**Computed band gap on the k-point mesh, formation energy and lattice parameter a across crystals of space group Imma**

This page gives calculated band gap on the k-point mesh, formation energy and lattice parameter a for 9 crystals of space group Imma. The calculations were done in VASP at the PBE+U level. A gap below 0.1 eV counts as zero.

```
crystal    gap on the k-point mesh (eV)  formation energy (eV/atom)  a (Å)
Li2MnCdF7                           1.3                      -2.732   7.73
CsFeRhF6                            1.0                      -2.457   7.49
Na2MnNiF7                           1.5                      -2.766   7.40
RbZnCoF6                            1.4                      -2.577   7.24
Li2MnNiF7                           1.5                      -2.740   7.16
KMnPtF5                             0.6                      -2.399   6.46
VCoSnO4                             0.0                      -1.762   6.01
LiCoPbO4                            1.4                      -1.533   5.89
Co2CuO4                             0.0                      -1.189   5.79
```

Of all crystals in the table, Co2CuO4 has the highest formation energy (-1.189 eV/atom) and Na2MnNiF7 the lowest formation energy (-2.766 eV/atom). There is a rough trend that the lattice parameter a is smaller where the formation energy is higher. CsFeRhF6 and Li2MnNiF7 go the other way. Although the formation energy of CsFeRhF6 (-2.457 eV/atom) is higher than that of Li2MnNiF7 (-2.740 eV/atom), the lattice parameter a of CsFeRhF6 (7.49 Å) is larger than that of Li2MnNiF7 (7.16 Å). Calculations like these don't tell us whether all of these crystals can actually be made, and some of them exist only on paper.